**Band gaps on the k-point mesh of crystals of space group P-3c1**

The table holds calculated band gaps on the k-point mesh for 11 crystals of space group P-3c1. The method was r2SCAN, and the program was VASP 6.6.1. All structures were first relaxed. This was done with PBE+U. A gap below 0.1 eV counts as zero. The mean atomic mass does not come from the calculations. It is found from the formula alone.

| crystal | mean atomic mass (u) | gap on the k-point mesh (eV) |
|---|---|---|
| Ta2Mn2Cd2O9 | 56.04 | 2.10 |
| Ta2Zn2Co2O9 | 50.30 | 1.71 |
| Ta2Zn2Ni2O9 | 50.27 | 2.92 |
| Ta2Mn2Zn2O9 | 49.77 | 2.03 |
| Ta2Mn4O9 | 48.38 | 2.64 |
| Nb2Zn2Co2O9 | 38.56 | 0.00 |
| Nb2Co2Ni2O9 | 37.67 | 1.46 |
| Nb2Mn4O9 | 36.64 | 2.01 |
| V2Mn4O9 | 31.04 | 0.63 |
| CaFe2Si2O8 | 25.84 | 2.66 |
| Mg4V2O9 | 22.87 | 2.15 |

Of all the crystals, Ta2Zn2Ni2O9 has the largest band gap on the k-point mesh. It is 2.92 eV. At the other end stands Nb2Zn2Co2O9, with 0.00 eV. In this table, knowing the band gap on the k-point mesh does not tell us much about the mean atomic mass.

Going down the group in V2Mn4O9 0.63 eV, Nb2Mn4O9 2.01 eV, Ta2Mn4O9 2.64 eV, the band gap on the k-point mesh rises step by step. Ta2Mn4O9 and CaFe2Si2O8 are almost alike in band gap on the k-point mesh, with 2.64 eV and 2.66 eV. In mean atomic mass they are clearly apart, with 48.38 u and 25.84 u.

Keep in mind that calculations of this kind cannot tell us whether every crystal here can be made. Some are known only on paper.